The following table holds the effective hole mass, minimum direct gap and effective electron mass of 6 crystals that contain zinc. The values come from calculations in GPAW 26.7.0 with GLLB-SC. The crystal structures were relaxed beforehand with PBE+D3(BJ).

| crystal | hole mass (mₑ) | minimum direct gap (eV) | electron mass (mₑ) |
|---|---|---|---|
| ZrZnI6 (R3) | 0.7 | 2.5 | 0.69 |
| ZnPbI4 (P3m1) | 0.8 | 2.9 | 0.49 |
| Zn2BrCl3 (P3m1) | 0.9 | 5.2 | 0.40 |
| ZnSiN2 (R3m) | 0.5 | 1.9 | 0.26 |
| Zn2PI (R3m) | 0.3 | 1.8 | 0.20 |
| ZnPbSeS (P3m1) | 0.4 | 0.6 | 0.15 |

Crystals with a larger minimum direct gap tend to have a larger effective hole mass. Compared with ZnPbSeS, Zn2PI has a larger minimum direct gap (1.8 eV against 0.6 eV) but an effective hole mass that is smaller (0.3 mₑ against 0.4 mₑ). This pair runs against the tendency. In the table, the effective hole mass of Zn2BrCl3 (0.9 mₑ) is the largest, and that of Zn2PI (0.3 mₑ) the smallest.